Calculations with MACE-MPA-0, performed in MACE 0.3.16, provide the density, formation energy and lattice parameter a of the 15 crystals with the Heusler structure that contain tin tabulated below.

```
crystal  density (g/cm³)  formation energy (eV/atom)  a (Å)
LiIn2Sn             5.76                      −0.092   7.43
Li2LaSn             5.25                      −0.486   7.00
Ag2AuSn            11.28                      −0.008   6.79
HfPt2Sn            15.46                      −0.756   6.66
CoAu2Sn            13.43                       0.209   6.56
TaRu2Sn            13.23                      −0.294   6.32
MnRh2Sn            10.07                      −0.472   6.30
HfNi2Sn            11.19                      −0.495   6.27
ScNi2Sn             7.62                      −0.562   6.26
FeRu2Sn            10.29                       0.001   6.24
NiRh2Sn            10.79                      −0.272   6.18
TaCo2Sn            12.13                      −0.143   6.12
TiCo2Sn             8.50                      −0.365   6.06
TiFe2Sn             8.40                      −0.246   6.04
Co2NiSn             9.51                       0.068   5.91
```

Comparing the columns for lattice parameter a and formation energy reveals no consistent trend.